**Crystals that contain cobalt, calculated mean nearest-neighbour distance and maximum atomic spin moment**

For 7 crystals that contain cobalt, mean nearest-neighbour distance and maximum atomic spin moment were calculated with PBEsol, using VASP. The mean atomic mass is not a calculated result. It follows from the formula.

| crystal | mean nearest-neighbour distance (Å) | mean atomic mass (u) | max. spin moment of an atom (μB) |
|---|---|---|---|
| Nd2FeCoO6 (P4/mmm) | 2.017 | 50 | 2.942 |
| Co2Si (P-62m) | 2.245 | 49 | 1.034 |
| MnFeCo2 (C2/m) | 2.414 | 57 | 2.380 |
| Co6Pd (P-3m1) | 2.429 | 66 | 1.718 |
| Co4NiRu5 (P4/mmm) | 2.499 | 80 | 1.278 |
| Co2Ni3Pt3 (Pmmm) | 2.542 | 110 | 1.821 |
| Co3Rh3W2 (Amm2) | 2.553 | 107 | 0.572 |

Where the mean nearest-neighbour distance is larger, the mean atomic mass is usually higher too. An exception: Co2Si has a larger mean nearest-neighbour distance than Nd2FeCoO6 (2.245 Å against 2.017 Å), while its mean atomic mass is lower (49 u against 50 u).